Calculated values of formation energy and mean nearest-neighbour distance are tabulated for 14 crystals of three elements. The method is PBE and the program VASP. The mean atomic mass needs no calculation beyond the formula itself.

| crystal | structure | formation energy (eV/atom) | mean nearest-neighbour distance (Å) | mean atomic mass (u) |
|---|---|---|---|---|
| Y3AlO6 | R3 | -3.35 | 2.05 | 38.97 |
| KPbCl3 | cubic perovskite | -1.45 | 3.08 | 70.53 |
| Ti2GaC | P6_3/mmc | -0.80 | 2.30 | 44.37 |
| Co3NiSi8 | Cmmm | -0.46 | 2.31 | 38.35 |
| Ru4Si3Ge | Pm | -0.46 | 2.46 | 70.15 |
| NbBiSe4 | Cm | -0.44 | 2.64 | 102.96 |
| PdPtTe2 | C2/m | -0.31 | 2.62 | 139.18 |
| Mn2TeS | Cm | -0.25 | 2.52 | 67.38 |
| Nb4Co7Cu | P2/m | -0.12 | 2.49 | 70.64 |
| B2SbP3 | P3m1 | -0.07 | 2.06 | 39.38 |
| AlCuAg2 | Pmm2 | -0.05 | 2.74 | 76.57 |
| GaIn3N4 | P3m1 | 0.01 | 2.10 | 58.78 |
| CaMn2Pb2 | I4/mmm | 0.16 | 2.91 | 112.87 |
| CoAg2Sn | Pm | 0.18 | 2.72 | 98.35 |

The mean nearest-neighbour distance ranges from 2.05 Å for Y3AlO6 to 3.08 Å for KPbCl3. The mean atomic mass and the mean nearest-neighbour distance tend to rise together. The tendency does not hold for PdPtTe2 and KPbCl3. Although PdPtTe2 has the higher mean atomic mass of the two (139.18 u, 70.53 u), its mean nearest-neighbour distance of 2.62 Å is smaller than the 3.08 Å of KPbCl3. With almost equal mean atomic masses, 70.53 u for KPbCl3 and 70.15 u for Ru4Si3Ge, the two still differ clearly in mean nearest-neighbour distance (3.08 Å, 2.46 Å).